Computed formation energy, minimum direct gap and volume per atom for a set of crystals that contain aluminium

We begin with a table of 9 crystals that contain aluminium. It shows the formation energy, minimum direct gap and volume per atom of each crystal, calculated in GPAW 26.7.0 with PBEsol+D3(BJ).

| crystal | structure | formation energy (eV/atom) | minimum direct gap (eV) | volume per atom (Å³) |
|---|---|---|---|---|
| AlHO2 | Pmn2_1 | -2.405 | 6.11 | 6.95 |
| AlHO2 | Pnma | -2.418 | 6.07 | 7.25 |
| AlHO2 | Pmmn | -2.341 | 5.33 | 7.77 |
| NaAlSi | half-Heusler | 0.073 | 1.50 | 19.54 |
| AlP | zinc blende | -0.513 | 3.32 | 20.06 |
| GaAlP2 | I-42d | -0.427 | 1.46 | 20.09 |
| Al4AsP3 | Amm2 | -0.469 | 1.26 | 20.61 |
| Al2InAs2P | I-4m2 | -0.311 | 1.26 | 23.01 |
| AlAuTe2 | I-42d | -0.146 | 0.43 | 28.51 |

There is a general tendency for the minimum direct gap to be smaller where the formation energy is higher. The trend does not hold for NaAlSi and Al4AsP3. Although the formation energy of NaAlSi is higher (0.073 eV/atom compared with -0.469 eV/atom), its minimum direct gap of 1.50 eV is larger than the 1.26 eV of Al4AsP3. Averaged over the 3 crystals that contain oxygen, the formation energy comes to -2.388 eV/atom, compared with -0.299 eV/atom for the others.